For 16 crystals of three elements, the density of states near the Fermi level and degree of spin polarisation near the Fermi level were calculated with PBE, using Quantum ESPRESSO, and the results are collected in the following table. It should be kept in mind that the mean atomic mass is determined by the formula, not by the calculations.

| crystal | structure | DOS within 0.2 eV of the Fermi level (states/eV per atom) | mean atomic mass (u) | degree of spin polarisation (%) |
|---|---|---|---|---|
| Nb2VN3 | Immm | 0.593 | 46.46 | 27 |
| Co2NiAg | I4/mmm | 1.350 | 71.11 | 77 |
| Sr3Ni2O5 | Immm | 0.458 | 46.02 | 58 |
| VCr3C4 | Pmmm | 0.920 | 31.87 | 40 |
| FePdB2 | I-4m2 | 0.607 | 45.97 | 62 |
| Be3CuO4 | Amm2 | 0.310 | 19.32 | 77 |
| MgRuO3 | R-3 | 0.367 | 34.67 | 96 |
| Mn6GaBi | P-6m2 | 0.930 | 76.04 | 4 |
| HfCo3P2 | P6/mmm | 0.836 | 69.54 | 30 |
| Fe3Co2Ni | P-3m1 | 1.213 | 57.35 | 76 |
| MgFeB4 | P6/mmm | 0.388 | 20.57 | 2 |
| CoAg2Pb | Heusler | 1.744 | 120.47 | 84 |
| CoNiMo4 | R-3m | 1.276 | 83.57 | 1 |
| FeNiPt | P3m1 | 0.882 | 103.21 | 58 |
| NiCu2Ru | P4/mmm | 1.432 | 71.71 | 45 |
| Fe2Co2Au3 | I4mm | 0.992 | 117.21 | 69 |

The degree of spin polarisation near the Fermi level ranges from 1 % for CoNiMo4 to 96 % for MgRuO3. In these data, knowledge of the density of states near the Fermi level gives little indication of the degree of spin polarisation near the Fermi level. The 3 crystals that contain oxygen have a mean degree of spin polarisation near the Fermi level of 77 %, compared with 44 % for the remainder.